## Comparing crystals that contain lanthanum by mean nearest-neighbour distance and formation energy

Using PET-OMat-S in UPET, we calculated the mean nearest-neighbour distance and formation energy of 10 crystals that contain lanthanum, and the results are collected in the table below. The figure for mean atomic mass is no product of the calculations: the formula fixes it. Calculations of this type do not settle whether every crystal listed here can be made, and some of them are purely hypothetical.

```
crystal,mean nearest-neighbour distance (Å),mean atomic mass (u),formation energy (eV/atom)
LaY3N4 (Pm-3m),2.5090,58,-1.62
LaInS3 (P3m1),2.7249,70,-1.23
KLaTi2Se6 (P4/mmm),2.7031,75,-1.21
LaWN3 (R3c),2.0328,73,-1.09
LaGdPt4 (F-43m),2.9099,179,-1.09
LaPd2Ge2 (I4/mmm),2.7083,99,-0.86
LaRh2B2C (I4/mmm),1.9533,63,-0.62
La2Fe3Ru3Si4 (P2/m),2.5115,72,-0.54
LaIr3 (R-3m),2.7648,179,-0.54
LaAl2Sb2 (P-3m1),2.8836,87,-0.36
```

A larger mean nearest-neighbour distance tends to go with a higher mean atomic mass in this table. One pair that breaks the pattern is LaInS3 and KLaTi2Se6. Although LaInS3 has a larger mean nearest-neighbour distance (2.7249 Å, compared with 2.7031 Å for KLaTi2Se6), its mean atomic mass is lower (70 u, compared with 75 u). LaGdPt4 has the largest mean nearest-neighbour distance in the table, 2.9099 Å, and LaRh2B2C the smallest mean nearest-neighbour distance, 1.9533 Å.